Computed mean nearest-neighbour distance, density and formation energy for crystals of space group P6_3/mmc that contain beryllium

In this section I turn to 14 crystals of space group P6_3/mmc that contain beryllium. Their mean nearest-neighbour distance, density and formation energy, as listed below, come from calculations with PBEsol that I carried out in VASP 6.6.1.

```
crystal,mean nearest-neighbour distance (Å),density (g/cm³),formation energy (eV/atom)
Mg3Be,2.8672,1.9,0.2446
NaBeBi,2.7620,5.5,0.0044
NaBeSb,2.6976,3.8,-0.1579
NaBeAs,2.5050,3.2,-0.3730
NaBeP,2.4234,2.1,-0.4458
TaBeSi,2.2965,9.6,-0.3181
Be2Os,2.2643,12.1,-0.2594
VBe2,2.2538,4.0,-0.2132
Be2Ru,2.2522,7.0,-0.3197
Be2Fe,2.1550,4.9,-0.2807
MnBe2,2.1438,4.9,-0.2636
BeReN2,1.9778,11.3,-0.2113
Be3GeC2,1.9661,4.0,0.4991
CrBeN2,1.9021,5.3,-0.8014
```

The formation energy ranges from -0.8014 eV/atom for CrBeN2 to 0.4991 eV/atom for Be3GeC2. For these crystals, formation energy and mean nearest-neighbour distance seem to vary independently of one another. In the series NaBeP -0.4458 eV/atom, NaBeAs -0.3730 eV/atom, NaBeSb -0.1579 eV/atom, NaBeBi 0.0044 eV/atom, where only one element changes, passing down a group of the periodic table, the formation energy rises at each step.